The table gives substitution energy, change in volume per atom, gap between filled and empty levels and distance to the site's neighbours for 19 selenium-doped crystals, calculated with r2SCAN+rVV10 in the unnamed code.

```
crystal,crystal structure,defect,substitution energy (eV),change in volume (%),gap between filled and empty levels (eV),mean distance to neighbours (Å)
SrTiO3,I4/mcm,"Se-doped, cell of 40 atoms",9.6,0.9,1.153,2.0010
Ca2SiO4,I4/mmm,"Se-doped, cell of 35 atoms",8.2,8.4,4.505,2.2997
ZnAl2O4,spinel,"Se-doped, cell of 28 atoms",6.3,3.9,2.227,2.1457
Sc2O3,C2/m,"Se-doped, cell of 45 atoms",5.8,3.3,2.953,2.5074
BiFeO3,R3c,"Se-doped, cell of 40 atoms",4.7,3.4,0.000,2.0983
Cu2ZnSnS4,I-42m,"Se-doped, cell of 32 atoms",3.7,2.3,0.429,2.6660
InCuO2,R-3m,"Se-doped, cell of 28 atoms",3.4,4.8,0.709,2.1017
InAs,zinc blende,"Se-doped, cell of 32 atoms",3.2,0.9,0.000,2.6798
CdSiP2,I-42d,"Se-doped, cell of 32 atoms",3.2,2.3,0.624,2.5018
ZnCN2,I-42d,"Se-doped, cell of 32 atoms",2.6,5.1,1.252,1.9177
Sb2S3,Pnma,"Se-doped, cell of 40 atoms",2.2,-0.3,0.000,2.8012
HgO,P3_221,"Se-doped, cell of 24 atoms",1.1,4.6,0.487,1.7793
GeS2,P4_2/nmc,"Se-doped, cell of 24 atoms",0.3,1.0,1.169,2.3550
WMo3Te4S4,P3m1,"Se-doped, cell of 48 atoms",0.3,0.4,0.000,2.5585
Sn2Sb2Te4S,P-3m1,"Se-doped, cell of 36 atoms",-0.3,-0.6,0.217,3.0519
Ga2TeS2,I4_1md,"Se-doped, cell of 30 atoms",-0.3,-0.7,2.395,2.3689
Bi2TeO2,I4/mmm,"Se-doped, cell of 25 atoms",-0.4,-1.6,0.309,3.6911
BaLiP,P-62m,"Se-doped, cell of 27 atoms",-0.4,0.2,0.000,3.1239
WMoTe4,P-6m2,"Se-doped, cell of 24 atoms",-0.7,-1.1,0.908,2.5478
```

The smallest change in volume per atom is that of Se-doped Bi2TeO2, −1.6 %. The largest is that of Se-doped Ca2SiO4, 8.4 %. A larger change in volume per atom tends to go with a smaller distance to the site's neighbours, though not in every case. Se-doped InAs and Se-doped Ga2TeS2 are an exception. The change in volume per atom of Se-doped InAs, 0.9 %, exceeds that of Se-doped Ga2TeS2, −0.7 %, yet the distance to the site's neighbours of Se-doped InAs is larger: 2.6798 Å against 2.3689 Å.

Only neutral defects are considered. Atoms added or removed are exchanged with the pure elements.